## Crystals of space group R32 that contain magnesium: band gap and mean nearest-neighbour distance

The table below lists the band gap and mean nearest-neighbour distance of 9 crystals of space group R32 that contain magnesium, calculated with PBEsol in VASP.

\begin{tabular}{lrr}
\hline
crystal & band gap (eV) & mean nearest-neighbour distance (Å) \\
\hline
MgHfAl2O6 & 3.79 & 1.904 \\
MgGeO3 & 2.98 & 1.933 \\
Mg3Zn3Se4O2 & 0.00 & 2.281 \\
Mg3V2As3 & 0.00 & 2.613 \\
Mg6AsP2Br3 & 0.68 & 2.641 \\
Mg6As2PBr3 & 0.60 & 2.657 \\
Mg5Au & 0.00 & 3.003 \\
Lu2Mg & 0.00 & 3.310 \\
Y2Mg & 0.00 & 3.370 \\
\hline
\end{tabular}

As a rule, though with some exceptions, the crystals with the larger mean nearest-neighbour distances have the smaller band gaps. Mg6As2PBr3 goes against this trend. Its mean nearest-neighbour distance is larger than that of Mg3Zn3Se4O2, 2.657 Å against 2.281 Å. Yet its band gap is larger, 0.60 eV against 0.00 eV.